Using r2SCAN+rVV10 in VASP 6.6.1, we calculated the band gaps of 9 crystals of space group R3m, and the results are collected in the table below. The structures used here come from an earlier relaxation with PBE, a different method from the one used for the values. The mean atomic mass is given by the formula of each crystal, not by the calculations.

```
crystal,mean atomic mass (u),band gap (eV)
Zn2CdCu2O5,45.03,0.0
GaInSbAs,95.31,0.0
Cu3AgPt,98.72,0.0
ZnCdO2,52.45,0.3
AlIn3As2P2,72.90,0.8
AlGa4As5,68.05,0.8
Al5As3P2,42.16,1.7
CaSnO2,47.70,2.0
AlInO3,37.96,2.6
```

A larger band gap tends to go with a lower mean atomic mass in this table. The comparison of AlIn3As2P2 with Zn2CdCu2O5 goes against the trend. With 0.8 eV to 0.0 eV, AlIn3As2P2 has the larger band gap, but with 72.90 u to 45.03 u, its mean atomic mass is the higher of the two.